VASP 6.6.1 calculations with TPSS gave the effective electron mass and band gap of the 10 crystals of space group P4/mmm tabulated below. These calculations say nothing about whether every crystal listed can be made. Some of them exist only on paper.

| crystal | electron mass (mₑ) | band gap (eV) |
|---|---|---|
| Ca2TiPbO6 | 0.2 | 0.59 |
| KLaSn2O6 | 0.2 | 1.53 |
| Cs2CaV4O12 | 2.3 | 2.49 |
| Sr2TiPbO6 | 0.2 | 0.53 |
| Ca2ZrPbO6 | 0.2 | 1.03 |
| Sr3Zr2SnO9 | 0.4 | 2.94 |
| ScAlBi2O6 | 0.2 | 0.85 |
| NaLiCl2 | 0.4 | 5.72 |
| BaSrZr2O6 | 0.5 | 3.35 |
| Ca2HfPbO6 | 0.2 | 1.00 |

NaLiCl2 has the largest band gap in the table (5.72 eV), Sr2TiPbO6 the smallest band gap (0.53 eV). As a rule, the effective electron mass is larger where the band gap is larger.

The tendency fails for NaLiCl2 compared with Cs2CaV4O12: band gap 5.72 eV against 2.49 eV, yet effective electron mass 0.4 mₑ against 2.3 mₑ, so its effective electron mass is smaller despite its larger band gap. Down the group, the band gap changes without a steady direction: Ca2TiPbO6 0.59 eV, Ca2ZrPbO6 1.03 eV, Ca2HfPbO6 1.00 eV. Of the crystals, 4 contain lead. Their mean band gap is 0.79 eV, against 2.81 eV for the rest.